## Crystals of space group Pm-3m that contain oxygen and their density, formation energy and lattice parameter a

This table collects calculated density, formation energy and lattice parameter a for 9 crystals of space group Pm-3m that contain oxygen, obtained with revTPSS as implemented in VASP. Mean atomic masses were obtained from the formulas, not from the calculations.

```
crystal,density (g/cm³),formation energy (eV/atom),mean atomic mass (u),a (Å)
Ba3PbO,6.457,-1.45,127.0,5.466
Yb4S3O,8.254,-2.42,100.5,5.449
Ba3SnO,5.625,-1.51,109.3,5.444
Ba3GeO,5.410,-1.38,100.1,5.356
Sr3PbO,5.828,-1.50,97.2,5.174
Yb4SO3,10.278,-2.85,96.5,4.997
Ca3PbO,4.979,-1.60,68.7,4.856
MgCd3O4,7.028,-1.39,53.2,4.650
Mg3CdO4,4.801,-2.23,31.2,4.418
```

Of all entries, Ba3PbO has the largest lattice parameter a (5.466 Å) and Mg3CdO4 the smallest (4.418 Å). Where the lattice parameter a is larger, the mean atomic mass is in most cases higher too.

Compared with Ba3SnO, Yb4S3O has the larger lattice parameter a (5.449 Å against 5.444 Å), but its mean atomic mass, 100.5 u, is lower than the 109.3 u of Ba3SnO. Down one group of the periodic table, with all else unchanged, the lattice parameter a increases at every step: Ca3PbO 4.856 Å, Sr3PbO 5.174 Å, Ba3PbO 5.466 Å. The 3 crystals that contain barium have a mean lattice parameter a of 5.422 Å, while the others average 4.924 Å.